**Work function and mean nearest-neighbour distance in sheets that contain tungsten**

For 13 sheets that contain tungsten, the work function and mean nearest-neighbour distance given below were calculated with PBE using Quantum ESPRESSO 7.5.

```
crystal,work function (eV),mean nearest-neighbour distance (Å)
TaWO4,7.112,2.0516
VWSe2S2,5.495,2.4246
TaW3S8,5.745,2.4274
TaWS4,5.833,2.4358
Ta3WS8,5.926,2.4513
ZrWS4,6.046,2.4600
NbWSe2S2,5.551,2.4709
ZrW2MoSe4S4,5.622,2.4755
ReWSe4,4.258,2.5271
WMoTe2S2,4.836,2.5448
Ti2WSn2Se10,5.410,2.5772
NbWSe4,5.486,2.5826
WMoTe4,4.472,2.7440
```

The work function broadly runs against the mean nearest-neighbour distance: crystals whose mean nearest-neighbour distance is larger mostly have a smaller work function. Although the mean nearest-neighbour distance of ZrWS4 is larger than that of VWSe2S2 (2.4600 Å against 2.4246 Å), its work function is larger (6.046 eV against 5.495 eV).